Values of density of states near the Fermi level and Fermi velocity for crystals of the CsCl type

The following table covers 8 crystals of the CsCl type. It shows their calculated density of states near the Fermi level and Fermi velocity, obtained with WC in GPAW 26.7.0. The atomic positions and cell shapes had already been relaxed with PBE. The present calculations start from those structures. Unlike the other columns, the mean atomic mass was not computed. It is simply read off from the formula.

| crystal | DOS within 0.2 eV of the Fermi level (states/eV per atom) | mean Fermi velocity (×10⁵ m/s) | mean atomic mass (u) |
|---|---|---|---|
| ZnAu | 0.2 | 15.347 | 131.2 |
| GaSn | 0.5 | 13.604 | 94.2 |
| PbBi | 0.6 | 11.041 | 208.1 |
| AlCu | 0.3 | 9.536 | 45.3 |
| CoRh | 1.6 | 2.852 | 80.9 |
| GaCo | 0.7 | 2.513 | 64.3 |
| CoPt | 1.7 | 2.420 | 127.0 |
| FeNi | 1.6 | 2.411 | 57.3 |

Most crystals with a higher density of states near the Fermi level have a lower Fermi velocity. This is a tendency, not a strict rule. The tendency does not hold everywhere. Take GaSn and AlCu. The density of states near the Fermi level of GaSn is 0.5 states/eV per atom and that of AlCu is 0.3 states/eV per atom, so GaSn has the higher density of states near the Fermi level. Even so, the Fermi velocity of GaSn is higher than that of AlCu, 13.604 ×10⁵ m/s compared with 9.536 ×10⁵ m/s. Of the crystals in the table, 3 contain cobalt. These have a mean Fermi velocity of 2.595 ×10⁵ m/s. The other crystals have a mean of 10.388 ×10⁵ m/s.